Crystals that contain boron and their effective electron mass, effective hole mass and band gap

The table lists the effective electron mass, effective hole mass and band gap of 19 crystals that contain boron, calculated with GLLB-SC in GPAW. Prior to these calculations, all structures were relaxed with r2SCAN.

| crystal | structure | electron mass (mₑ) | hole mass (mₑ) | band gap (eV) |
|---|---|---|---|---|
| AlB2N3 | Cmc2_1 | 0.88 | 0.95 | 7.01 |
| GaBN2 | P3m1 | 0.47 | 0.70 | 4.55 |
| AlBN2 | Pca2_1 | 0.57 | 0.69 | 7.53 |
| Al3B5N8 | Cm | 0.43 | 0.75 | 5.58 |
| B3As2N | Imm2 | 0.36 | 0.25 | 0.41 |
| Y2Al3BN6 | Cm | 0.49 | 1.17 | 3.88 |
| Ga2BP3 | Imm2 | 0.35 | 0.26 | 1.42 |
| B2PN | P-4m2 | 0.31 | 0.29 | 0.80 |
| B6Sb | R-3m | 0.22 | 0.51 | 2.92 |
| Al2BN3 | P6_3mc | 0.37 | 0.82 | 6.70 |
| B2SbAs | R3m | 0.30 | 0.22 | 1.05 |
| Sc2Al3BN6 | Cm | 0.60 | 1.84 | 4.96 |
| B4SbAsP2 | Pmm2 | 0.31 | 0.27 | 1.03 |
| B2SbP | R3m | 0.32 | 0.26 | 0.65 |
| B6P | R-3m | 0.37 | 0.61 | 3.57 |
| BP | zinc blende | 0.32 | 0.28 | 1.83 |
| ZrBN2Cl | I-4m2 | 1.37 | 1.39 | 4.76 |
| BAs | zinc blende | 0.29 | 0.23 | 1.73 |
| InBO3 | R-3c | 0.46 | 1.56 | 5.25 |

AlBN2 and B3As2N mark the two ends of the band gap range, at 7.53 eV and 0.41 eV respectively. A larger effective hole mass is, for most entries, accompanied by a larger band gap. The trend does not hold for ZrBN2Cl and AlBN2. Although the effective hole mass of ZrBN2Cl, 1.39 mₑ, is larger than that of AlBN2, 0.69 mₑ, the band gap of ZrBN2Cl (4.76 eV) is smaller than that of AlBN2 (7.53 eV). Separating the 6 crystals that contain aluminium from the others gives mean band gaps of 5.94 eV and 2.31 eV, respectively.